Point defects in crystals that contain oxygen, calculated gap between filled and empty levels and maximum atomic spin moment

Below are the gap between filled and empty levels and maximum atomic spin moment of 6 point defects in crystals that contain oxygen, as calculated using PBEsol in the unnamed code.

| crystal | crystal structure | defect | gap between filled and empty levels (eV) | max. spin moment of an atom (μB) |
|---|---|---|---|---|
| Al3GaO6 | Cm | close pair of N dopants, cell of 30 atoms | 0.14 | 0.63 |
| BeO | wurtzite | far pair of P dopants, cell of 32 atoms | 0.02 | 0.15 |
| AlGa3O6 | Cm | Ga vacancy (site 1 of 3), cell of 29 atoms | 0.00 | 0.41 |
| GaInO3 | Cm | Ga vacancy (4-fold site), cell of 29 atoms | 0.02 | 0.56 |
| CuPb2TeO6 | I4/m | F-doped, cell of 50 atoms | 0.03 | 0.52 |
| LiCoO2 | R-3m | Co vacancy, cell of 27 atoms | 0.23 | 0.34 |

The largest gap between filled and empty levels belongs to the Co vacancy in LiCoO2 (0.23 eV) and the smallest to the Ga vacancy in AlGa3O6 (0.00 eV). The maximum atomic spin moment shows no clear dependence on the gap between filled and empty levels in these results.